We have now completed HSE06 calculations in the unnamed plane-wave code for 11 indium-doped crystals, and the table below gives the resulting substitution energy and gap between filled and empty levels for each of them.

```
crystal	crystal structure	defect	substitution energy (eV)	gap between filled and empty levels (eV)
NbBr2O	–	In-doped, sheet, cell of 32 atoms	2.97	1.11
GeSe2	I-42d	In-doped, cell of 48 atoms	0.70	0.00
BaLa2PdO5	P4/mbm	In-doped, cell of 36 atoms	1.35	1.81
GaAgTe2	I-42d	In-doped, cell of 32 atoms	-0.01	1.16
CuAgHgGeTe4	I-4	In-doped, cell of 32 atoms	-0.47	0.00
Ta2O5	C2/c	In-doped, cell of 28 atoms	9.38	1.94
MgGa2SiN4	I-42m	In-doped, cell of 40 atoms	1.54	3.98
ZrO2	P2_1/c	In-doped, cell of 48 atoms	8.65	1.93
ZnCu2SiS4	Pmn2_1	In-doped, cell of 32 atoms	1.81	0.55
ZnHgSn2Sb4	I-4	In-doped, cell of 32 atoms	-0.01	0.00
Cu2HgGeS4	Pmn2_1	In-doped, cell of 32 atoms	0.37	0.00
```

On average, the gap between filled and empty levels is 0.00 eV among the 3 crystals that contain germanium, compared with 1.56 eV among the rest of the table. The table suggests that a larger gap between filled and empty levels goes, more often than not, with a higher substitution energy. The comparison between In-doped GaAgTe2 and In-doped GeSe2 runs the other way. Although the gap between filled and empty levels of In-doped GaAgTe2 is larger, at 1.16 eV against 0.00 eV, its substitution energy is lower, at -0.01 eV against 0.70 eV.